## Minimum direct gap and density for a set of crystals that contain cadmium

The table below lists the minimum direct gap and density of 16 crystals that contain cadmium, as calculated with r2SCAN in GPAW. The column of mean atomic mass is obtained from the formula of each crystal rather than from the calculations.

| crystal | structure | minimum direct gap (eV) | density (g/cm³) | mean atomic mass (u) |
|---|---|---|---|---|
| Al2CdSe4 | I-4 | 2.663 | 4.394 | 69 |
| Mg3CdO4 | P-4m2 | 2.229 | 4.010 | 31 |
| In2CdS4 | spinel | 1.862 | 4.816 | 67 |
| ZnCd3S4 | P-43m | 1.723 | 4.649 | 66 |
| MgCdC2S6 | R-3 | 1.605 | 3.047 | 35 |
| Na2CdSnSe3S | Cm | 1.479 | 3.841 | 68 |
| MgCdSe2 | R-3m | 1.365 | 5.616 | 74 |
| ZnCd4O5 | I4/m | 1.336 | 7.973 | 60 |
| CdS | NiAs type | 1.236 | 5.840 | 72 |
| CdAs2 | I4_122 | 1.185 | 5.729 | 87 |
| ZnCd3Se2S2 | P3m1 | 1.153 | 5.093 | 78 |
| Cd4Se3S | P-43m | 1.115 | 5.357 | 90 |
| CdTe | P3_121 | 0.738 | 6.388 | 120 |
| Tl2CdGeTe4 | I-42m | 0.710 | 7.021 | 138 |
| GaCd2CuSe4 | I-42m | 0.531 | 5.555 | 84 |
| Zn2CdO3 | P3m1 | 0.449 | 6.147 | 49 |

In general, the minimum direct gap decreases as the density increases, although the correspondence is not strict. ZnCd4O5 departs from this tendency. Its density is higher than that of GaCd2CuSe4 (7.973 g/cm³ against 5.555 g/cm³), yet its minimum direct gap is larger (1.336 eV against 0.531 eV).

The mean density is 4.224 g/cm³ among the 3 crystals that contain magnesium and 5.600 g/cm³ among those that do not. Within this set, the highest density belongs to ZnCd4O5 (7.973 g/cm³), while the lowest density is found for MgCdC2S6 (3.047 g/cm³).